In the following table, 13 crystals that contain aluminium are compared by their bulk modulus and shear modulus. These values come from calculations with PET-OMat-S in UPET.

```json
[
  {"crystal": "SrAlCdSi2", "structure": "P3m1", "bulk modulus (GPa)": 46, "shear modulus (GPa)": 16},
  {"crystal": "ScAlBr5Cl", "structure": "P1", "bulk modulus (GPa)": 24, "shear modulus (GPa)": 20},
  {"crystal": "AlInBiAs", "structure": "Pmm2", "bulk modulus (GPa)": 43, "shear modulus (GPa)": 21},
  {"crystal": "Al5Ni2", "structure": "C2/m", "bulk modulus (GPa)": 108, "shear modulus (GPa)": 42},
  {"crystal": "Al2Cu3Ru3", "structure": "R-3m", "bulk modulus (GPa)": 183, "shear modulus (GPa)": 44},
  {"crystal": "Al5Cu3Ir", "structure": "Imm2", "bulk modulus (GPa)": 110, "shear modulus (GPa)": 46},
  {"crystal": "Al2CoNi", "structure": "P4/mmm", "bulk modulus (GPa)": 163, "shear modulus (GPa)": 67},
  {"crystal": "Al6CoIr3", "structure": "P3m1", "bulk modulus (GPa)": 158, "shear modulus (GPa)": 69},
  {"crystal": "AlGa4B3As4N4", "structure": "P3m1", "bulk modulus (GPa)": 117, "shear modulus (GPa)": 75},
  {"crystal": "AlGaBN3", "structure": "P3m1", "bulk modulus (GPa)": 213, "shear modulus (GPa)": 86},
  {"crystal": "CaAl2C2", "structure": "P-3m1", "bulk modulus (GPa)": 120, "shear modulus (GPa)": 104},
  {"crystal": "AlGa2N3", "structure": "P-3m1", "bulk modulus (GPa)": 213, "shear modulus (GPa)": 147},
  {"crystal": "AlMoN2", "structure": "P-3m1", "bulk modulus (GPa)": 289, "shear modulus (GPa)": 199}
]
```

The highest shear modulus is found for AlMoN2 and the lowest for SrAlCdSi2, with values of 199 GPa and 16 GPa. As a rough trend, the shear modulus is higher for crystals whose bulk modulus is higher. Al2Cu3Ru3 and AlGa4B3As4N4 go against this tendency. Al2Cu3Ru3 has the higher bulk modulus of the two (183 GPa against 117 GPa), but its shear modulus (44 GPa) is lower than that of AlGa4B3As4N4 (75 GPa). For the crystals that contain nitrogen, 4 in total, the mean shear modulus is 127 GPa. For the rest it is 48 GPa.